**The maximum zone-centre phonon frequency without LO shift and density of crystals that contain hafnium**

For 10 crystals that contain hafnium, we calculated the maximum zone-centre phonon frequency without LO shift and density with PBEsol, using VASP. The results are collected in the table below.

\begin{tabular}{lrrr}
\hline
crystal & structure & max. phonon at Γ, no LO shift (cm⁻¹) & density (g/cm³) \\
\hline
KScHf2O6 & P4/mmm & 863 & 6.8 \\
Ca2HfSnO6 & Amm2 & 817 & 5.9 \\
HfTi3O8 & P-42m & 777 & 6.3 \\
Zr2HfSiO8 & C2/m & 809 & 6.3 \\
HfTiN & Pmn2\_1 & 603 & 9.8 \\
HfTiO4 & Pnc2 & 799 & 7.2 \\
HfZn2SiO6 & R3 & 795 & 7.3 \\
HfTiSiGe & P2\_1/m & 437 & 8.4 \\
HfVO4 & P-4m2 & 700 & 8.2 \\
HfAgSn & half-Heusler & 158 & 9.4 \\
\hline
\end{tabular}

At the top end of the maximum zone-centre phonon frequency without LO shift values sits KScHf2O6 with 863 cm⁻¹. At the bottom end is HfAgSn with 158 cm⁻¹. Crystals with a higher density mostly show a lower maximum zone-centre phonon frequency without LO shift, although not every pair need follow this. HfTiO4 and HfTi3O8 run against this pattern. HfTiO4 has the higher density (7.2 g/cm³ vs. 6.3 g/cm³), and still its maximum zone-centre phonon frequency without LO shift, 799 cm⁻¹, is higher than the 777 cm⁻¹ found for HfTi3O8. Averaged over the 7 crystals that contain oxygen, the maximum zone-centre phonon frequency without LO shift is 794 cm⁻¹. For the remaining crystals it is 399 cm⁻¹.